For 8 films with (100) faces that contain oxygen, the table gives the ionisation energy, electron affinity and band gap. These are calculated values, obtained with PBE0@PBE in GPAW. We did not relax the structures with the same method: that step had already been done with LDA.

| crystal | crystal structure | film | ionisation energy (eV) | electron affinity (eV) | band gap (eV) |
|---|---|---|---|---|---|
| HfO2(100) | P4_2/nmc | 3.5 Å | 7.52 | 1.14 | 6.4 |
| SiGeO4(100) | Pmn2_1 | 6.9 Å | 8.63 | 4.78 | 3.9 |
| ZrHfO4(100) | Pmmn | 3.5 Å | 7.53 | 1.30 | 6.2 |
| HfGeO4(100) | Cmmm | 9.7 Å | 9.31 | 6.00 | 3.3 |
| CO2(100) | P4_12_12 | 9.9 Å | 9.81 | 2.53 | 7.3 |
| InHO2(100) | Pmn2_1 | 4.9 Å | 7.75 | 3.75 | 4.0 |
| ZnO(100) | P4_2/mnm | 5.6 Å | 7.25 | 3.20 | 4.0 |
| AlGaO3(100) | C2/m | 11.5 Å | 8.48 | 2.57 | 5.9 |

If we compare two crystals, the one with the larger band gap will in most cases have the smaller electron affinity. CO2(100) and HfO2(100) go against this. Although CO2(100) has the larger band gap of the two (7.3 eV and 6.4 eV), its electron affinity of 2.53 eV is larger than the 1.14 eV of HfO2(100).